Calculations with PET-OMat-S in UPET gave the distance to the site's neighbours and change in volume per atom listed here for 14 point defects in crystals that contain titanium.

| crystal | crystal structure | defect | mean distance to neighbours (Å) | change in volume (%) |
|---|---|---|---|---|
| TiTaNi4 | F-43m | Hf-doped, cell of 24 atoms | 2.8607 | 1.27 |
| ZrHf2Ti2N5 | I4/mmm | 10% O | 2.2682 | -0.07 |
| TiAu2 | I4/mmm | 20% Zr, −0.8% biaxial strain in the (001) plane | 2.8719 | 1.65 |
| TiSi4C5 | R3m | Al-doped, cell of 40 atoms | 2.0031 | 0.84 |
| TiO2 | P4_2/mnm | Zr-doped, cell of 24 atoms | 2.0903 | 3.56 |
| Ti2SiGe | Pmmm | Ga-doped, cell of 32 atoms | 2.8268 | 0.23 |
| TiWBSe | P-6m2 | Cl-doped, cell of 32 atoms | 2.8014 | -0.08 |
| Zr3TiO8 | P-43m | 3.12% N | 1.8529 | 0.36 |
| ZrTiCN | R3m | 14.3% Sn | 2.2671 | 2.02 |
| ZrTiO4 | C2/m | Nb-doped, cell of 36 atoms | 1.9891 | 1.34 |
| TiN | rock salt | Cr-doped, cell of 32 atoms | 2.0983 | -0.69 |
| BaSrTi2O6 | R3m | Zr-doped, cell of 30 atoms | 2.1000 | 1.91 |
| SrTiO3 | P4mm | Fe-doped, cell of 30 atoms | 1.9849 | -0.97 |
| TiSi2 | Fddd | 6.25% Ga | 2.7090 | 1.00 |

Within this table, the distance to the site's neighbours does not follow the change in volume per atom in any clear way.